### Band gap, ionisation energy and electron affinity for films that contain oxygen: calculated values

For 9 films that contain oxygen, we calculated band gap, ionisation energy and electron affinity with MS2 as implemented in VASP 6.6.1, and the results are collected below. For the structures, we relied on a prior relaxation with PBE.

| crystal | crystal structure | film | band gap (eV) | ionisation energy (eV) | electron affinity (eV) |
|---|---|---|---|---|---|
| CaMoO4(001) | I4_1/a | 5.8 Å | 3.801 | 7.614 | 3.81 |
| MgO(110) | rock salt | 6.0 Å | 2.155 | 4.833 | 2.68 |
| SiGeO4(010) | P2_12_12 | 7.0 Å | 3.078 | 7.439 | 4.36 |
| BaO2(001) | I4/mmm | 13.8 Å | 2.747 | 4.559 | 1.81 |
| SiO2(100) | rutile | 10.6 Å | 5.053 | 8.898 | 3.85 |
| Al2O3(100) | C2/m | 17.4 Å | 4.628 | 7.001 | 2.37 |
| NaTaO3(100) | Cmcm | 3.6 Å | 3.151 | 6.628 | 3.48 |
| ScAlO3(001) | Pnma | 9.9 Å | 3.834 | 6.466 | 2.63 |
| Ba2HfO4(001) | I4/mmm | 20.4 Å | 2.981 | 3.706 | 0.72 |

For the electron affinity, the extremes are SiGeO4(010) (4.36 eV) and Ba2HfO4(001) (0.72 eV). The ionisation energy and the electron affinity tend to go up together: where the ionisation energy is higher, the electron affinity is mostly larger as well. Look at Al2O3(100) and MgO(110) to see that the rule is not strict: Al2O3(100) has a higher ionisation energy (7.001 eV against 4.833 eV), but a smaller electron affinity (2.37 eV against 2.68 eV).